**Table of volume per atom, formation energy, density of states near the Fermi level and degree of spin polarisation near the Fermi level for crystals that contain cobalt**

The table below lists the volume per atom, formation energy, density of states near the Fermi level and degree of spin polarisation near the Fermi level of 18 crystals that contain cobalt, as calculated with PBEsol in VASP.

\begin{tabular}{lrrrrr}
\hline
crystal & structure & volume per atom (Å³) & formation energy (eV/atom) & DOS within 0.2 eV of the Fermi level (states/eV per atom) & degree of spin polarisation (\%) \\
\hline
GaCoCu2 & P4mm & 11.59 & -0.04 & 0.531 & 9.82 \\
CoRuBi2O6 & C2/m & 11.68 & -0.99 & 0.546 & 0.44 \\
Y3CoO6 & P-62m & 16.48 & -2.76 & 0.575 & 88.91 \\
CdCoO3 & P4/mmm & 10.24 & -0.77 & 0.580 & 71.97 \\
MnCoGe2 & C2/m & 12.97 & -0.24 & 0.661 & 35.69 \\
CoCu3 & Pmm2 & 11.11 & 0.14 & 0.838 & 55.10 \\
Co3SnO4 & P3m1 & 12.45 & -0.73 & 0.861 & 31.38 \\
Co3Pd3Si2Ge & P-6 & 12.54 & -0.48 & 0.911 & 45.20 \\
FeCo2Pt4 & R-3m & 13.51 & -0.05 & 0.976 & 53.99 \\
FeCo2Pd3 & Pmm2 & 12.85 & 0.03 & 0.999 & 72.87 \\
Co8BN & P-42m & 10.23 & 0.37 & 1.030 & 55.11 \\
MnCo2Pt5 & Cmmm & 13.77 & -0.12 & 1.043 & 5.21 \\
Fe4Co3Ni & Pmm2 & 10.81 & 0.07 & 1.096 & 43.97 \\
Fe7Co & P-6m2 & 9.81 & 0.01 & 1.292 & 5.30 \\
TaAlCo6 & P-6m2 & 11.35 & -0.18 & 1.312 & 54.73 \\
Co2Ru & P-3m1 & 11.49 & 0.19 & 1.435 & 23.32 \\
ErCoAuB2 & I-4m2 & 12.17 & -0.27 & 1.625 & 62.71 \\
DyFeCo4 & P-6m2 & 13.14 & -0.10 & 2.057 & 79.94 \\
\hline
\end{tabular}

The highest degree of spin polarisation near the Fermi level is found for Y3CoO6 and the lowest for CoRuBi2O6. For this set, the degree of spin polarisation near the Fermi level and the volume per atom appear to be unrelated. MnCo2Pt5 and Fe7Co have nearly the same degree of spin polarisation near the Fermi level (5.21 % and 5.30 %) but clearly different volumes per atom: 13.77 Å³ and 9.81 Å³.